Table of formation energy and mean nearest-neighbour distance, calculated with optB88-vdW in CP2K, covering 14 crystals that contain selenium. The mean atomic mass needs no calculation beyond the formula.

| crystal | structure | formation energy (eV/atom) | mean nearest-neighbour distance (Å) | mean atomic mass (u) |
|---|---|---|---|---|
| Bi2TeSe | P3m1 | −0.2729 | 3.0842 | 156 |
| W2Te3Se | P2_1/m | −0.1379 | 2.7220 | 138 |
| Pb2SeS | R-3m | −0.6859 | 3.0634 | 131 |
| WSnTe3Se | C2/m | −0.0739 | 2.7370 | 127 |
| Hf4TeSe7 | Cm | −1.3881 | 2.7004 | 116 |
| WSe2 | P6_3/mmc | −0.5361 | 2.5574 | 114 |
| Pt3Se5S | P3m1 | −0.3908 | 2.5327 | 112 |
| CaScBiTe2Se2 | P2/m | −1.1631 | 2.8540 | 101 |
| MoSnTeSe3 | P3m1 | −0.2498 | 2.7884 | 97 |
| HfSeS | P2/m | −1.6303 | 2.5946 | 97 |
| HfSnSe2S2 | P3m1 | −1.0073 | 2.6582 | 87 |
| ZnCdSe2 | R3m | −0.6453 | 2.5426 | 84 |
| Zn2Cd2SeS3 | Cm | −0.7987 | 2.4486 | 66 |
| GeSeS | P2_1/m | −0.2175 | 2.5055 | 61 |

Bi2TeSe has the largest mean nearest-neighbour distance, at 3.0842 Å. Zn2Cd2SeS3 has the smallest, at 2.4486 Å. Where the mean nearest-neighbour distance is larger, the mean atomic mass tends to be higher as well. The trend fails for HfSnSe2S2 and Pt3Se5S. Although the mean nearest-neighbour distance of HfSnSe2S2 is larger (2.6582 Å, against 2.5327 Å), its mean atomic mass is lower, at 87 u against 112 u.